Point defects in crystals that contain tellurium: maximum shift of a host atom and defect formation energy

Shown below are 13 point defects in crystals that contain tellurium with their maximum shift of a host atom and defect formation energy. All values were calculated with rVV10 using the unnamed plane-wave code.

| crystal | crystal structure | defect | max. shift of a host atom (Å) | defect formation energy (eV) |
|---|---|---|---|---|
| GaAuSb2Te5 | P3m1 | Ga vacancy, cell of 35 atoms | 0.32 | 0.939 |
| Ge4TeSeS2 | Pm | Ge vacancy (site 1 of 4), cell of 31 atoms | 0.21 | 1.005 |
| Pt5Te2Se8 | P-3m1 | Se-on-Pt antisite (site 1 of 3), cell of 45 atoms | 0.21 | 1.378 |
| ZrPtTeS3 | P3m1 | S-on-Te antisite, cell of 24 atoms | 0.15 | −0.519 |
| TaMoTeSe3 | P3m1 | O interstitial, cell of 25 atoms | 0.12 | −1.647 |
| Pb2Bi2Te5 | P-3m1 | Pb interstitial, cell of 37 atoms | 0.52 | 0.433 |
| W4Te7Se | Pm | Te-on-W antisite (site 2 of 4), cell of 24 atoms | 0.53 | 2.601 |
| Bi4Te3Se3 | R3m | Te-on-Bi antisite (site 3 of 4), cell of 30 atoms | 0.18 | 1.201 |
| MoTe2 | P2_1/m | He interstitial, cell of 25 atoms | 0.23 | 0.643 |
| ScGe2SbTe5 | P3m1 | Te vacancy (next to 6 Ge), cell of 35 atoms | 0.20 | 2.371 |
| GeBi2Te4 | R3m | Ge vacancy, cell of 27 atoms | 0.20 | 1.297 |
| GeSb2Te3Se | R3m | Sb vacancy (next to 6 Te), −1.5% biaxial strain in the (0001) plane, cell of 27 atoms | 0.46 | 0.791 |
| Mo2Te3Se | P3m1 | Se-on-Mo antisite (next to 3 Se and 3 Te), cell of 24 atoms | 0.09 | 4.148 |

The maximum shift of a host atom ranges from 0.09 Å for the Se-on-Mo antisite in Mo2Te3Se to 0.53 Å for the Te-on-W antisite in W4Te7Se. No consistent pattern links the defect formation energy to the maximum shift of a host atom in these data. Grouping the table shows a mean maximum shift of a host atom of 0.15 Å among the 3 crystals that contain molybdenum and of 0.30 Å among the remainder.

The energies assume neutral defects and take the pure elements as the source and sink of the exchanged atoms.